The following table holds calculated density and minimum direct gap for 16 crystals of space group Pm. VASP 6.6.1 was used with r2SCAN for all of them.

```
crystal	density (g/cm³)	minimum direct gap (eV)
AlInSbAs	4.88	0.437
Lu3InO6	8.69	2.589
MgZnO2	4.27	2.495
K2GeSnI6	3.91	2.340
Rb4ZnHgCl8	3.28	3.520
YScIn2N4	6.76	1.611
Si3Ge2SnN8	4.56	3.060
ZrHfSn2O8	7.53	3.625
ScGaIn2N4	5.83	1.330
MgCdPb2O4	6.97	2.482
Ti3SiO8	2.74	3.330
Sc4AlIn3N8	5.96	1.693
ScAl3N4	3.33	4.251
KNaH4N2	1.61	2.380
LaLuY2O6	6.94	4.516
Al5Ga3N8	4.39	3.788
```

The density ranges from 1.61 g/cm³ for KNaH4N2 to 8.69 g/cm³ for Lu3InO6. Sort the crystals by density. The minimum direct gap then follows no clear trend. MgCdPb2O4 (6.97 g/cm³) and LaLuY2O6 (6.94 g/cm³) are close in density. In minimum direct gap they are far apart, at 2.482 eV and 4.516 eV. 5 crystals in the table contain indium. Their mean density is 6.42 g/cm³. The mean for the others is 4.50 g/cm³. Keep in mind that some of these crystals exist only on paper. The calculations do not show which of them can be made.